Table of bulk modulus and longitudinal speed of sound for crystals that contain boron

This table contains 6 crystals that contain boron. Their bulk modulus and longitudinal speed of sound were not taken from experiment but calculated with PET-MAD-S 1.6 in UPET.

```
crystal      structure  bulk modulus (GPa)  longitudinal speed of sound (km/s)
GaBBi2            P3m1               49.39                                 3.4
BPO4               I-4               58.30                                 7.2
Al2B2PN3            Cm              152.58                                 9.3
BP         zinc blende              168.66                                11.3
TaV3B4              Cm              248.60                                 8.1
Al3GaB2N6         P31m              250.04                                10.6
```

- A tendency is seen for the longitudinal speed of sound to be higher where the bulk modulus is higher.
- An exception to this tendency is TaV3B4: its bulk modulus is higher than that of Al2B2PN3 (248.60 GPa against 152.58 GPa), yet its longitudinal speed of sound is lower (8.1 km/s against 9.3 km/s).
- Of all entries, Al3GaB2N6 has the highest bulk modulus, at 250.04 GPa, and GaBBi2 the lowest, at 49.39 GPa.